**Calculated values: mean nearest-neighbour distance and maximum atomic spin moment of crystals of two elements**

The following table gives calculated mean nearest-neighbour distance and maximum atomic spin moment for 10 crystals of two elements. The calculations used WC as implemented in GPAW.

```
crystal   structure  mean nearest-neighbour distance (Å)  max. spin moment of an atom (μB)
AlCo           R-3m                                 2.47                               0.6
MnCu3    Cu3Au type                                 2.58                               3.5
CrB2         P6/mmm                                 1.89                               0.8
MnAu3    Cu3Au type                                 2.88                               4.0
CoGe      CsCl type                                 2.51                               0.7
CoPt      CsCl type                                 2.58                               1.9
GaFe3    Cu3Au type                                 2.56                               2.3
MnPd3    Cu3Au type                                 2.73                               3.7
CoH       rock salt                                 1.83                               1.2
CrFe3          R-3m                                 2.42                               2.0
```

A larger maximum atomic spin moment tends to go with a larger mean nearest-neighbour distance, although not in every case. CoH has a larger maximum atomic spin moment than AlCo (1.2 μB against 0.6 μB), yet its mean nearest-neighbour distance is smaller, at 1.83 Å against 2.47 Å. Another counterexample is CrFe3, whose maximum atomic spin moment is larger than that of CoGe (2.0 μB against 0.7 μB), while its mean nearest-neighbour distance, at 2.42 Å, is smaller than the 2.51 Å of CoGe. Of the entries, 3 contain manganese. Their maximum atomic spin moment averages 3.7 μB, against 1.4 μB for the others.